Calculated with PBE+D3(BJ) in GPAW: density and mean nearest-neighbour distance of 7 crystals that contain niobium.

| crystal | density (g/cm³) | mean nearest-neighbour distance (Å) |
|---|---|---|
| NbMoS4 (Pmma) | 4.90 | 2.42 |
| TiNbMo2S8 (P3m1) | 4.57 | 2.42 |
| Nb3MoS8 (R3m) | 4.84 | 2.43 |
| NbSnS4 (P2/m) | 4.48 | 2.49 |
| Nb2TeSe3 (P-6m2) | 7.11 | 2.64 |
| TaNb3Te8 (P2/m) | 8.07 | 2.78 |
| NbBi2SbBr2 (P-6m2) | 8.48 | 3.01 |

As a rule, where the density is higher, the mean nearest-neighbour distance is larger too. The tendency does not always hold. For NbMoS4, the density is higher than for NbSnS4 (4.90 g/cm³ against 4.48 g/cm³), and still its mean nearest-neighbour distance is smaller (2.42 Å against 2.49 Å).